# Computed band gaps of selected crystals that contain cadmium

For 8 crystals that contain cadmium, the band gaps given here were calculated with LDA, using FLEUR MaX-R8.1. The calculations start from structures that had been relaxed beforehand with PBEsol. The mean atomic mass follows from the formula, so it is not a calculated result.

| crystal | band gap (eV) | mean atomic mass (u) |
|---|---|---|
| CdS (wurtzite) | 0.9 | 72.2 |
| CdTiO3 (Pnma) | 2.1 | 41.7 |
| MgCd3Se2S2 (P3m1) | 0.7 | 72.9 |
| Ti2ZnCdO6 (R3) | 3.0 | 37.0 |
| Mn2CdSi (P4/mmm) | 0.0 | 62.6 |
| LiCd2 (P6/mmm) | 0.0 | 77.3 |
| CdTiO3 (Imma) | 1.9 | 41.7 |
| ScVCd (I4mm) | 0.0 | 69.4 |

Among the 3 crystals that contain oxygen, the band gap averages 2.3 eV, while the others average 0.3 eV. As a rule, though with some exceptions, the crystals with the higher mean atomic masses have the smaller band gaps. CdS goes against this trend. Its mean atomic mass is higher than that of Mn2CdSi, 72.2 u against 62.6 u. Yet its band gap is larger, 0.9 eV against 0.0 eV.